## Crystals that contain carbon: band gaps

Using the unnamed code with HSE12s, band gaps were computed for 8 crystals that contain carbon, and these values make up the table below. All geometries come from an earlier relaxation with HSE06+D3. Only the mean atomic mass was obtained without calculation, simply from the formula.

\begin{tabular}{lrrr}
\hline
crystal & structure & mean atomic mass (u) & band gap (eV) \\
\hline
CO2 & Pbcn & 14.67 & 8.642 \\
H4CN2O & P-42\_1m & 7.51 & 6.818 \\
H4CSN2 & P-42\_1m & 9.51 & 4.996 \\
H4SeCN2 & P-42\_1m & 15.38 & 4.528 \\
CS2 & Pbcn & 25.38 & 4.046 \\
Se2C & Pbcn & 56.65 & 3.033 \\
H2C9S2I2N2 & P-1 & 26.83 & 2.161 \\
Te2C & Pbcn & 89.07 & 1.485 \\
\hline
\end{tabular}

Reading down the column, CO2 has the largest band gap, 8.642 eV, and Te2C the smallest, 1.485 eV. If the rows are compared pairwise, the one with the higher mean atomic mass usually has the smaller band gap. Against the tendency, CO2 combines a higher mean atomic mass than H4CN2O (14.67 u against 7.51 u) with a band gap that is larger (8.642 eV against 6.818 eV).